A table of density, bulk modulus, Poisson's ratio and elastic constant C11 for crystals of space group R-3m

We worked through 12 crystals of space group R-3m in MACE, computing the density, bulk modulus, Poisson's ratio and elastic constant C11 of each with MACE-MPA-0, and the results went into the table below.

```json
[
  {"crystal": "Zr2Ta3C5", "density (g/cm³)": 10.98, "bulk modulus (GPa)": 328, "Poisson's ratio": 0.2398, "C11 (GPa)": 591.79},
  {"crystal": "Fe3Mo3Sn2", "density (g/cm³)": 9.65, "bulk modulus (GPa)": 182, "Poisson's ratio": 0.4275, "C11 (GPa)": 243.48},
  {"crystal": "ZnCoTe2", "density (g/cm³)": 7.44, "bulk modulus (GPa)": 61, "Poisson's ratio": 0.3216, "C11 (GPa)": 101.96},
  {"crystal": "ZrHf4N5", "density (g/cm³)": 12.34, "bulk modulus (GPa)": 271, "Poisson's ratio": 0.2956, "C11 (GPa)": 438.67},
  {"crystal": "Hf4WC5", "density (g/cm³)": 13.20, "bulk modulus (GPa)": 312, "Poisson's ratio": 0.2326, "C11 (GPa)": 563.87},
  {"crystal": "Zn2PdPtO4", "density (g/cm³)": 8.54, "bulk modulus (GPa)": 122, "Poisson's ratio": 0.3427, "C11 (GPa)": 148.12},
  {"crystal": "YCuO2", "density (g/cm³)": 4.81, "bulk modulus (GPa)": 119, "Poisson's ratio": 0.3568, "C11 (GPa)": 172.43},
  {"crystal": "Pt3Ru2", "density (g/cm³)": 17.43, "bulk modulus (GPa)": 279, "Poisson's ratio": 0.3369, "C11 (GPa)": 491.50},
  {"crystal": "FePd", "density (g/cm³)": 9.56, "bulk modulus (GPa)": 164, "Poisson's ratio": 0.3267, "C11 (GPa)": 271.00},
  {"crystal": "SiGe", "density (g/cm³)": 3.86, "bulk modulus (GPa)": 78, "Poisson's ratio": 0.2500, "C11 (GPa)": 148.87},
  {"crystal": "Hf3Cr2N5", "density (g/cm³)": 11.42, "bulk modulus (GPa)": 237, "Poisson's ratio": 0.3129, "C11 (GPa)": 392.36},
  {"crystal": "CaZrSb2", "density (g/cm³)": 5.50, "bulk modulus (GPa)": 51, "Poisson's ratio": 0.2425, "C11 (GPa)": 90.84}
]
```

When we lined up density against bulk modulus, the crystals with a higher density mostly had a higher bulk modulus too, though not in every case. Take ZnCoTe2 and YCuO2. ZnCoTe2 had a higher density (7.44 g/cm³ vs. 4.81 g/cm³) but a lower bulk modulus (61 GPa vs. 119 GPa), which went against the trend. The highest density in the table belonged to Pt3Ru2 (17.43 g/cm³), and the lowest density belonged to SiGe (3.86 g/cm³). When we split the table, the 3 crystals that contain hafnium averaged a density of 12.32 g/cm³ and the rest one of 8.64 g/cm³.